## Mean nearest-neighbour distance, density of states near the Fermi level and work function of films that contain lanthanum

Below are mean nearest-neighbour distance, density of states near the Fermi level and work function for 10 films that contain lanthanum. All numbers come from PBE calculations run in VASP.

| crystal | crystal structure | film | mean nearest-neighbour distance (Å) | DOS within 0.2 eV of the Fermi level (states/eV per atom) | work function (eV) |
|---|---|---|---|---|---|
| LaY(10-10) | NiAs type | 6.4 Å | 3.45 | 1.7 | 3.08 |
| LaHg(110) | CsCl type | 8.3 Å | 3.32 | 1.2 | 3.17 |
| LaAlGa(100) | – | 13 Å, Al at the surface | 2.85 | 1.0 | 3.17 |
| LaZnNi(10-10) | P-62m | 12.6 Å | 2.71 | 0.8 | 2.72 |
| LaSi(010) | Pnma | 8.0 Å | 2.77 | 0.8 | 2.86 |
| LaNi2As2(100) | P4/nmm | 6.4 Å | 2.50 | 0.7 | 3.89 |
| LaAl3Cu(100) | I4mm | 8.6 Å | 2.63 | 0.6 | 3.89 |
| LaNi2P2(100) | I4/mmm | 4.0 Å | 2.35 | 0.6 | 3.52 |
| KLaAl8(010) | C2/m | 8.9 Å | 2.81 | 0.4 | 3.66 |
| LaB6(110) | Pm-3m | 11.8 Å | 1.87 | 0.2 | 4.90 |

Sorting by density of states near the Fermi level puts the crystals roughly, but not strictly, in order of rising mean nearest-neighbour distance. Not every pair fits. LaNi2As2(100) has 0.7 states/eV per atom for the density of states near the Fermi level and KLaAl8(010) has 0.4 states/eV per atom, but the mean nearest-neighbour distance of LaNi2As2(100) (2.50 Å) is smaller than that of KLaAl8(010) (2.81 Å). The density of states near the Fermi level ranges from 0.2 states/eV per atom for LaB6(110) to 1.7 states/eV per atom for LaY(10-10).